### Computed minimum direct gaps for crystals of space group Amm2

For 10 crystals of space group Amm2, the table gives the minimum direct gaps. The calculations used PBE as implemented in CP2K 2026.2. Mean atomic masses are taken from the formulas, not from the calculations.

| crystal | mean atomic mass (u) | minimum direct gap (eV) |
|---|---|---|
| Ta2NbAsO10 | 49.3 | 3.154 |
| SiGe | 50.4 | 0.584 |
| ZrGe3O8 | 36.4 | 1.956 |
| Ta2NbPO10 | 46.1 | 3.366 |
| Ta2NbSbO10 | 52.6 | 2.886 |
| RbK5S6 | 39.4 | 1.670 |
| MgCd3Se4 | 84.7 | 0.860 |
| Ta2NbBiO10 | 58.8 | 1.367 |
| Ga3InN4 | 47.5 | 0.651 |
| Na2CuAgO4 | 35.2 | 0.936 |

The minimum direct gap and the mean atomic mass show no clear relation in this table.